We calculated the effective hole mass, effective electron mass and volume per atom of 8 crystals that contain magnesium with r2SCAN, using VASP, and the results are collected in the table.

| crystal | structure | hole mass (mₑ) | electron mass (mₑ) | volume per atom (Å³) |
|---|---|---|---|---|
| MgZnAl4O8 | Cm | 3.4 | 0.38 | 9.72 |
| Mg4TiSnO8 | F-43m | 1.1 | 0.38 | 10.87 |
| Mg5ZnO6 | P-6m2 | 2.9 | 0.39 | 11.01 |
| MgCl2 | rutile | 1.5 | 0.39 | 21.70 |
| Mg4ZnSe2S3 | Imm2 | 0.9 | 0.24 | 23.27 |
| Mg3Zn3TeSe3S2 | Pm | 0.5 | 0.19 | 24.24 |
| MgZnCd2Se4 | Cm | 0.3 | 0.14 | 26.61 |
| MgAg2SnSe4 | I-42m | 0.2 | 0.10 | 27.37 |

The mean effective electron mass is 0.17 mₑ for the 4 crystals that contain selenium and 0.39 mₑ for all the others. On the whole, crystals with a larger effective electron mass also have a larger effective hole mass, though the pattern is not without exceptions. One exception is MgCl2 compared with MgZnAl4O8. Although the effective electron mass of MgCl2 is larger, at 0.39 mₑ against 0.38 mₑ, its effective hole mass of 1.5 mₑ is smaller than the 3.4 mₑ of MgZnAl4O8. These results say nothing about whether every crystal here can be made, and some of them exist only on paper.